### Calculated formation energy, volume per atom and density of crystals of two elements

Collected here are the formation energy, volume per atom and density of 9 crystals of two elements. None of the values is taken from experiment, since each was obtained in an r2SCAN calculation with the unnamed plane-wave code.

```
crystal  structure  formation energy (eV/atom)  volume per atom (Å³)  density (g/cm³)
Au7Pt        Fm-3m                       0.002                 17.20           18.994
TaAl     CsCl type                       0.069                 16.49           10.472
Fe3As        Pm-3n                      -0.031                 12.37            8.137
TiMo        P2_1/m                      -0.088                 15.94            7.490
Cr3P         I-42m                      -0.141                 11.23            6.909
Ge3Sn5       P-43m                       0.042                 30.42            5.538
Al5Fe3      P4/mmm                      -0.212                 12.23            5.134
ScC      rock salt                      -0.330                 12.80            3.696
Na9Sn4        Cmcm                      -0.244                 27.95            3.115
```

The density spans a range from 3.115 g/cm³ for Na9Sn4 up to 18.994 g/cm³ for Au7Pt. Crystals with a higher density tend to have a higher formation energy as well, although the trend is not strict. Not all crystals follow the trend, as Fe3As and Ge3Sn5 show. The density is higher for Fe3As (8.137 g/cm³ versus 5.538 g/cm³), but the formation energy of Fe3As, -0.031 eV/atom, is lower than that of Ge3Sn5, 0.042 eV/atom.